**Calculated maximum instantaneous d-shell moment and maximum lasting d-shell moment for crystals that contain sulfur**

In this section we look at 10 crystals that contain sulfur, whose maximum instantaneous d-shell moment and maximum lasting d-shell moment were calculated with PBEsol+DMFT in w2dynamics and are given in the table below. Before these calculations were made, the crystal structures had been relaxed with a different method, PBEsol. The DMFT results are for the paramagnetic state at 600 K.

```
crystal	max. instantaneous moment of a d shell (μB)	max. lasting moment of a d shell (μB)
Fe4SeS5 (C2)	1.632	0.25
Fe2S3 (R-3c)	1.614	0.18
Mn4Se3S (P-43m)	4.470	4.42
BaTiS3 (P4mm)	1.471	0.00
Cr2NiS4 (C2/m)	2.994	2.62
MnS (wurtzite)	4.506	4.46
CrS (NiAs type)	3.223	2.86
FeCu3Se2S2 (Cmm2)	2.616	2.24
Zn3CuS4 (P-43m)	0.458	0.05
CsNbS3 (Amm2)	1.653	0.06
```

The maximum lasting d-shell moment ranges from 0.00 μB for BaTiS3 up to 4.46 μB for MnS. On the whole, crystals with a larger maximum instantaneous d-shell moment also tend to have a larger maximum lasting d-shell moment, although the trend is not without exceptions. BaTiS3 is one case that doesn't fit. Its maximum instantaneous d-shell moment of 1.471 μB is larger than the 0.458 μB of Zn3CuS4. Its maximum lasting d-shell moment of 0.00 μB is smaller than the 0.05 μB of Zn3CuS4.